**Volume per atom, density, band gap and formation energy calculated for crystals of space group Cm**

The table below lists the volume per atom, density, band gap and formation energy of 13 crystals of space group Cm. All values were calculated with PBEsol in Quantum ESPRESSO.

```
crystal      volume per atom (Å³)  density (g/cm³)  band gap (eV)  formation energy (eV/atom)
Y2SiGeO7                   13.478              4.4          4.483                     −3.0046
Hg5Te4Se                   33.519              7.9          0.000                     −0.1326
Sc2AlGaS6                  19.676              3.2          0.576                     −1.3497
Cd6Te5Se                   33.281              5.8          0.498                     −0.3945
ZrTiSnPb3O9                13.556              8.4          2.533                     −2.1437
Si7Sn                      21.547              3.0          0.179                      0.0850
HfTi3ZnAu                  16.957              9.5          0.000                     −0.2735
Al5GaP4N2                  16.566              3.0          0.151                     −0.5998
Al2GaAsP2                  21.128              3.4          1.274                     −0.4715
Be3CdTe4                   24.955              5.4          1.595                     −0.2864
NbSb3O10                   14.084              5.2          1.311                     −1.5837
AsP2N5                     10.185              4.2          2.388                     −0.0532
Ge2Sb2Te5                  29.854              6.3          0.000                     −0.0565
```

At the upper end of the volume per atom values is Hg5Te4Se, with 33.519 Å³. At the lower end is AsP2N5, with 10.185 Å³. The volume per atom and the band gap mostly move in opposite directions. A crystal with a larger volume per atom usually has a smaller band gap. Compare Be3CdTe4 and Al5GaP4N2: the volume per atom is larger for Be3CdTe4 (24.955 Å³ as opposed to 16.566 Å³), yet the band gap of Be3CdTe4 is larger, at 1.595 eV against 0.151 eV. A further exception appears for Cd6Te5Se and HfTi3ZnAu. Although the volume per atom of Cd6Te5Se (33.281 Å³) is larger than that of HfTi3ZnAu (16.957 Å³), the band gap of Cd6Te5Se, 0.498 eV, is larger than the 0.000 eV found for HfTi3ZnAu. Although Y2SiGeO7 and ZrTiSnPb3O9 share almost the same volume per atom (13.478 Å³ against 13.556 Å³), the band gap of Y2SiGeO7 is 4.483 eV and that of ZrTiSnPb3O9 is 2.533 eV. Splitting the table by whether the crystals contain tellurium gives 4 crystals with a mean volume per atom of 30.402 Å³, and a mean of 16.353 Å³ for the rest.